Below are PBE values of minimum direct gap, electron affinity and ionisation energy for 14 films that contain silicon, all calculated with VASP 6.6.1. The structures had been relaxed with PBEsol before these calculations.

```
crystal          crystal structure              film  minimum direct gap (eV)  electron affinity (eV)  ionisation energy (eV)
ZrSiO4(001)                 I4_1/a             5.2 Å                    4.244                   3.147                     7.4
Lu2Si2O7(110)                 C2/m            15.8 Å                    4.239                   2.389                     6.6
SrAl2Si2(11-20)              P-3m1             8.4 Å                    0.798                   3.213                     3.6
SiO2(110)                   C222_1             4.4 Å                    5.520                   2.824                     8.3
Si3Ge(100)                    Fmm2   5.8 Å, H-capped                    1.920                   3.442                     5.1
CdSiN2(11-20)                  R3m             7.8 Å                    0.594                   4.552                     5.1
ZnSiS3(010)                     Cc            22.2 Å                    2.098                   4.233                     6.0
LaNbSi2O8(100)               I-4m2            10.3 Å                    2.578                   4.372                     6.9
Si2Ge3Sn(11-20)               P3m1   6.1 Å, H-capped                    1.466                   3.216                     4.7
SiGe3(11-20)                  P3m1   9.9 Å, H-capped                    1.361                   3.381                     4.5
MgSiO3(100)                   C2/m            20.7 Å                    3.326                   3.185                     6.5
Si3Ge2Sn(11-20)               P3m1   6.0 Å, H-capped                    1.474                   3.239                     4.7
SiGe2Sn(10-10)              P6_3mc  14.3 Å, H-capped                    0.320                   3.984                     4.3
Si2GeSn(11-20)                P3m1   4.0 Å, H-capped                    2.707                   2.904                     5.4
```

The largest electron affinity in the table belongs to CdSiN2(11-20) (4.552 eV), the smallest electron affinity to Lu2Si2O7(110) (2.389 eV). In most cases, the larger the electron affinity, the smaller the minimum direct gap.

LaNbSi2O8(100) runs against this trend: its electron affinity is larger than that of SrAl2Si2(11-20) (4.372 eV against 3.213 eV), yet its minimum direct gap is larger (2.578 eV against 0.798 eV). The same kind of exception is seen for ZnSiS3(010) relative to Si2Ge3Sn(11-20). The electron affinity of ZnSiS3(010) is larger at 4.233 eV versus 3.216 eV, yet its minimum direct gap of 2.098 eV is larger than the 1.466 eV found for Si2Ge3Sn(11-20). For SrAl2Si2(11-20) and MgSiO3(100), the electron affinity is almost the same, 3.213 eV and 3.185 eV, whereas the minimum direct gap is clearly different, 0.798 eV and 3.326 eV.